## Properties of point defects in crystals that contain oxygen: defect formation energy and maximum shift of a host atom

This table collects calculated defect formation energy and maximum shift of a host atom for 15 point defects in crystals that contain oxygen. All values come from SevenNet-l3i5 calculations carried out in SevenNet 0.13.0.

```
crystal    crystal structure                                               defect  defect formation energy (eV)  max. shift of a host atom (Å)
Ga2SiO5                 Pnma            O vacancy (site 2 of 4), cell of 31 atoms                           4.7                           0.47
TiCd2SnO6                 R3                     H interstitial, cell of 41 atoms                           0.1                           0.44
Li2TaNbO6               Amm2  O vacancy (next to 2 Li and 1 Ta), cell of 29 atoms                           5.4                           0.44
NaLiNb2O6                 R3                  Nb-on-Na antisite, cell of 40 atoms                           1.8                           0.40
KNbO3                   Amm2                     H interstitial, cell of 31 atoms                           0.4                           0.31
Ga3InO6                   Cm            O vacancy (site 4 of 6), cell of 29 atoms                           4.1                           0.30
Sc2AlInO6                 R3                         In vacancy, cell of 39 atoms                           6.2                           0.26
Si3GeO8                 P2/m            O vacancy (site 3 of 4), cell of 47 atoms                           5.9                           0.23
MgZnO2                    C2  O vacancy (next to 2 Mg and 2 Zn), cell of 35 atoms                           5.0                           0.21
Rb2Sn2O3                R-3m           Rb vacancy (site 2 of 2), cell of 27 atoms                           1.7                           0.21
TaNbO5                  Pmm2                     O interstitial, cell of 29 atoms                           3.4                           0.20
Zn2GeSnO6                 R3                  Sn-on-Ge antisite, cell of 40 atoms                           0.1                           0.14
ZrO2                P4_2/mnm                          O vacancy, cell of 23 atoms                           6.4                           0.12
LiAlO2                  R-3m                         Li vacancy, cell of 63 atoms                           4.0                           0.09
ZrHf2TiO8               Cmmm                  Zr-on-Hf antisite, cell of 24 atoms                           0.8                           0.03
```

Across the table, the maximum shift of a host atom does not follow the defect formation energy in any evident way. Of the crystals listed, the O vacancy in Ga2SiO5 has the largest maximum shift of a host atom, at 0.47 Å, and the Zr-on-Hf antisite in ZrHf2TiO8 the smallest, at 0.03 Å.

The energies given are for neutral defects, with atoms added or removed by exchange with the pure elements.